## Density and mean nearest-neighbour distance of crystals of space group P4/mmm that contain oxygen

The density and mean nearest-neighbour distance of 11 crystals of space group P4/mmm that contain oxygen are tabulated below. I obtained them from calculations with SevenNet-0+D3(BJ), carried out in SevenNet.

```
crystal    density (g/cm³)  mean nearest-neighbour distance (Å)
Ca2ScNbO6              4.0                               2.1213
KLaZr2O6               5.3                               2.2390
BaSrTi2O6              5.6                               2.1322
BaSrZr2O6              5.6                               2.2667
Sr2TiSnO6              5.7                               2.1419
Ca2HfSnO6              5.9                               2.1937
LaYAl2O6               6.0                               2.0213
TiAl2PbO6              6.6                               1.9746
Ba2ZrPbO6              7.1                               2.3007
CaSn2PbO6              7.1                               2.2001
BaSrHf2O6              7.9                               2.2372
```

Ba2ZrPbO6 has the largest mean nearest-neighbour distance in the table, at 2.3007 Å, and TiAl2PbO6 the smallest mean nearest-neighbour distance, at 1.9746 Å. There is no consistent pattern linking density to mean nearest-neighbour distance among these entries. Going down the group in BaSrTi2O6 2.1322 Å, BaSrZr2O6 2.2667 Å, BaSrHf2O6 2.2372 Å, the mean nearest-neighbour distance shows no steady trend.